Films that contain oxygen and their electron affinity, ionisation energy and band gap

The table below lists the electron affinity, ionisation energy and band gap of 13 films that contain oxygen. All values were calculated with LDA in CP2K. Each crystal structure had first been relaxed using PBE.

```
crystal         crystal structure    film  electron affinity (eV)  ionisation energy (eV)  band gap (eV)
ScInO3(0001)                  R-3   9.7 Å                    3.98                   6.655           2.67
MgSn2O3(010)               P2_1/m   6.0 Å                    3.47                   4.914           1.44
SnSiO4(110)              I4_1/amd   7.0 Å                    6.79                   8.244           1.46
Ga2O3(100)                   C2/m   6.1 Å                    5.63                   7.503           1.87
ZrTiO4(001)                  P2/c   7.7 Å                    4.18                   6.513           2.33
Al2O3(001)                   C2/m  16.5 Å                    4.22                   6.870           2.65
MgZnO2(11-20)                 R3m   9.8 Å                    4.14                   5.834           1.69
LaYO3(010)                 P2_1/m   3.8 Å                    1.82                   4.950           3.13
ScGaO3(11-20)                 R-3  10.4 Å                    4.00                   6.939           2.94
LaInCu2O4(010)               C2/m   7.3 Å                    3.38                   4.676           1.30
Cs2HgO2(110)               I4/mmm   6.4 Å                    1.70                   3.670           1.97
SiGeO4(110)                C222_1  15.2 Å                    4.55                   8.569           4.02
SiO2(010)                  Pna2_1  14.2 Å                    4.10                   8.403           4.31
```

The electron affinity ranges from 1.70 eV for Cs2HgO2(110) to 6.79 eV for SnSiO4(110). The electron affinity and the ionisation energy tend to increase together. ZrTiO4(001) and ScGaO3(11-20) run against this tendency. ZrTiO4(001) has the larger electron affinity (4.18 eV against 4.00 eV), yet its ionisation energy is lower (6.513 eV against 6.939 eV).